A table of crystals of space group P4/mbm that contain tin and their band gaps

GPAW was used to compute the band gaps of 7 crystals of space group P4/mbm that contain tin with r2SCAN. The table collects the results. Unlike the other values, the mean atomic mass is fixed by the formula alone.

```
crystal    mean atomic mass (u)  band gap (eV)
Lu2Pd2Sn                 136.30          0.000
CsSnI3                   126.46          0.615
Ge2Sn3                   100.28          0.000
Li2Sn5                    86.78          0.000
Sr2HfSnO6                 56.84          3.700
Sr2ZrSnO6                 48.12          3.663
Sr2TiSnO6                 43.78          2.414
```

The series Sr2TiSnO6 2.414 eV, Sr2ZrSnO6 3.663 eV, Sr2HfSnO6 3.700 eV swaps one element for the next one down its group. The band gap increases at each step. As a rule, the band gap goes down as the mean atomic mass goes up. It is a tendency, not a law. The tendency does not hold for CsSnI3 and Li2Sn5. With 126.46 u against 86.78 u, CsSnI3 has the higher mean atomic mass, but with 0.615 eV against 0.000 eV, its band gap is larger. On average, the band gap is 3.259 eV for the 3 crystals that contain oxygen, and 0.154 eV for the others.